The data cover 13 bromine-doped crystals that contain oxygen. Their gap between filled and empty levels and substitution energy were computed in VASP at the r2SCAN level.

| crystal | crystal structure | defect | gap between filled and empty levels (eV) | substitution energy (eV) |
|---|---|---|---|---|
| CdHClO | P6_3mc | Br-doped, cell of 32 atoms | 2.8 | 0.393 |
| PbO2 | P4_2/mnm | Br-doped, cell of 24 atoms | 0.0 | 1.580 |
| MgO2 | Pa-3 | Br-doped, cell of 48 atoms | 2.0 | 3.897 |
| BaTiO3 | R3m | Br-doped, cell of 35 atoms | 0.0 | 5.069 |
| GeNi2O4 | spinel | Br-doped, cell of 28 atoms | 0.0 | 5.072 |
| NaLaZr2O6 | Imm2 | Br-doped, cell of 30 atoms | 0.0 | 5.082 |
| SrTiO3 | I4/mcm | Br-doped, cell of 40 atoms | 0.0 | 5.500 |
| Y2TaNbO8 | C2 | Br-doped, cell of 24 atoms | 0.9 | 5.721 |
| SiO2 | P6_322 | Br-doped, cell of 36 atoms | 1.5 | 5.747 |
| La2O3 | P-3m1 | Br-doped, cell of 45 atoms | 0.0 | 6.366 |
| Lu2TaNbO8 | P2 | Br-doped, cell of 24 atoms | 0.8 | 6.469 |
| Li3PO4 | Pmn2_1 | Br-doped, cell of 32 atoms | 1.6 | 6.540 |
| BeO | P4_2/mnm | Br-doped, cell of 64 atoms | 0.0 | 12.130 |

The highest substitution energy in the table belongs to Br-doped BeO, at 12.130 eV. The lowest belongs to Br-doped CdHClO, at 0.393 eV. The substitution energy varies without a clear pattern when the crystals are compared by gap between filled and empty levels. Only neutral defects are considered. Their energies assume exchange of atoms with the pure elements.